For 8 single layers, the table gives the ionisation energy, mean nearest-neighbour distance, electron affinity and minimum direct gap as calculated with revPBE. The calculations were run in SIESTA.

| crystal | ionisation energy (eV) | mean nearest-neighbour distance (Å) | electron affinity (eV) | minimum direct gap (eV) |
|---|---|---|---|---|
| MoTe2 | 4.708 | 2.7739 | 3.736 | 0.972 |
| ZrIN | 4.982 | 2.4747 | 4.257 | 1.806 |
| MoSe2 | 5.248 | 2.5810 | 3.886 | 1.362 |
| MoS2 | 5.737 | 2.4303 | 4.203 | 1.634 |
| WO2 | 6.370 | 2.0627 | 4.992 | 1.848 |
| ZrSnS4 | 6.477 | 2.5952 | 6.212 | 0.821 |
| MoO2 | 6.649 | 2.0509 | 5.744 | 1.687 |
| V2O5 | 8.504 | 1.7092 | 6.870 | 1.804 |

Across most of the table, the crystals with a larger minimum direct gap are the ones with a smaller mean nearest-neighbour distance. One exception is ZrIN compared with MoO2: its minimum direct gap is larger, 1.806 eV against 1.687 eV, but its mean nearest-neighbour distance of 2.4747 Å is larger than the 2.0509 Å of MoO2. A similar minimum direct gap does not mean a similar mean nearest-neighbour distance here. The minimum direct gap is 1.806 eV for ZrIN and 1.804 eV for V2O5, while the mean nearest-neighbour distance is 2.4747 Å and 1.7092 Å.